## Crystals of four elements: band gaps

We report the band gaps of 10 crystals of four elements. The values were obtained from HSE06@PBE calculations in GPAW. Structural relaxation was carried out earlier with a separate method, PBEsol. The calculations do not provide the mean atomic mass. It is obtained from the formula of each crystal.

\begin{tabular}{lrr}
\hline
crystal & band gap (eV) & mean atomic mass (u) \\
\hline
ZnCdW2O8 (P2) & 4.7 & 56 \\
CaHf2PbO6 (Pmm2) & 4.7 & 70 \\
Ba2ZrPbO6 (I4/m) & 3.8 & 67 \\
InBiC3N6 (R3c) & 3.6 & 40 \\
ZrSnPb2O6 (Pmm2) & 3.4 & 72 \\
MgZnCdS3 (C222\_1) & 3.2 & 50 \\
Hf2SiPbO8 (Imm2) & 2.7 & 60 \\
Na2NbBiO6 (R-3) & 2.7 & 44 \\
LaAgSO (P4/nmm) & 2.5 & 74 \\
Mg2Be4P3N (Cm) & 1.3 & 19 \\
\hline
\end{tabular}

In this table, the band gap and the mean atomic mass show no clear relation.